The following table contains calculated elastic constant C13 and bulk modulus for 9 crystals that contain platinum. All calculations used MACE-MPA-0 and were run in MACE. Whether each of these crystals can actually be prepared is not addressed by the calculations, and several exist only as theoretical structures.

```
crystal     structure  C13 (GPa)  bulk modulus (GPa)
NaPt2S3          R-3m      26.15               40.57
Pt3SnTe8        P-3m1      39.85               52.71
Li2PtOsO6         R-3     101.95              137.75
CoNiPtSi6        P3m1     138.13              162.04
CoNi2Cu4Pt     P4/mmm     137.45              163.66
Fe2CoPt         P-6m2     104.13              167.46
CoCu3Pt2         P3m1     113.16              183.02
Pt6SiGe2          P-6     168.11              190.19
Fe3Ni4Pt       P4/mmm     159.38              202.26
```

Fe3Ni4Pt shows the highest bulk modulus of all entries, 202.26 GPa. At the other end of the range lies NaPt2S3, with 40.57 GPa. There is a broad tendency for the elastic constant C13 to increase with the bulk modulus: entries with a higher bulk modulus mostly show a higher elastic constant C13. The trend does not hold for Fe2CoPt and CoNiPtSi6. The bulk modulus is higher for Fe2CoPt (167.46 GPa) than for CoNiPtSi6 (162.04 GPa), but the elastic constant C13 of Fe2CoPt, 104.13 GPa, is lower than the 138.13 GPa of CoNiPtSi6.